### Results for crystals of space group P2_1/c that contain arsenic: lattice parameter b, density and lattice parameter a

We calculated lattice parameter b, density and lattice parameter a for 9 crystals of space group P2_1/c that contain arsenic. The method was PBEsol and the program was the unnamed code. The results are collected in the table below.

```
crystal,b (Å),density (g/cm³),a (Å)
LaAs2,6.830,6.60,4.18
IrAs2,6.077,10.88,6.06
RhAs2,6.073,8.16,6.05
OsAsS,5.888,10.19,5.92
RuAsS,5.870,7.24,5.88
NiPtAs4,5.852,9.17,5.85
CoAs2,5.804,7.70,5.85
FeAsSe,5.781,7.61,5.85
FeAsS,5.587,6.51,5.66
```

Most crystals with a higher density also have a larger lattice parameter a. This is a tendency, not a strict rule. The tendency does not hold everywhere. Take NiPtAs4 and RuAsS. The density of NiPtAs4 is 9.17 g/cm³ and that of RuAsS is 7.24 g/cm³, so NiPtAs4 has the higher density. Even so, the lattice parameter a of NiPtAs4 is smaller than that of RuAsS, 5.85 Å compared with 5.88 Å.

The series CoAs2 5.85 Å, RhAs2 6.05 Å, IrAs2 6.06 Å follows one element down its group. Step by step, the lattice parameter a rises. Of all the crystals here, IrAs2 has the largest lattice parameter a, with 6.06 Å. The smallest lattice parameter a is found for LaAs2, with 4.18 Å.